Table of Young's modulus, bulk modulus, density and volume per atom for crystals of space group Cmmm

The Young's modulus, bulk modulus, density and volume per atom of 9 crystals of space group Cmmm were calculated with SevenNet-0. The program was SevenNet 0.13.0. The results are in the table.

| crystal | Young's modulus (GPa) | bulk modulus (GPa) | density (g/cm³) | volume per atom (Å³) |
|---|---|---|---|---|
| Ge3SnSe4 | 87.3 | 59.8 | 5.59 | 24.2 |
| ZrTaMo | 50.0 | 151.1 | 10.89 | 18.7 |
| NbW | 116.6 | 247.6 | 13.41 | 17.1 |
| Zr3HfN4 | 262.4 | 266.8 | 8.68 | 12.2 |
| MgNb2O6 | 185.4 | 161.0 | 4.73 | 11.9 |
| SiSn2CO8 | 94.8 | 89.5 | 4.83 | 11.6 |
| TaRuO4 | 180.2 | 238.2 | 8.36 | 11.5 |
| Hf2TiNbN4 | 254.3 | 288.9 | 10.32 | 11.1 |
| TiSiO4 | 343.7 | 239.6 | 4.15 | 9.3 |

Of all the crystals, Ge3SnSe4 has the largest volume per atom. It is 24.2 Å³. At the other end stands TiSiO4, with 9.3 Å³. As a rule, the volume per atom is smaller in the crystals whose Young's modulus is higher. The rule is not strict. The trend has exceptions. One is Zr3HfN4. Its Young's modulus is 262.4 GPa, above the 180.2 GPa of TaRuO4. But its volume per atom, 12.2 Å³, is larger than the 11.5 Å³ of TaRuO4. Now group the crystals. Those that contain oxygen number 4. Their volume per atom averages 11.1 Å³, against 16.7 Å³ for the others.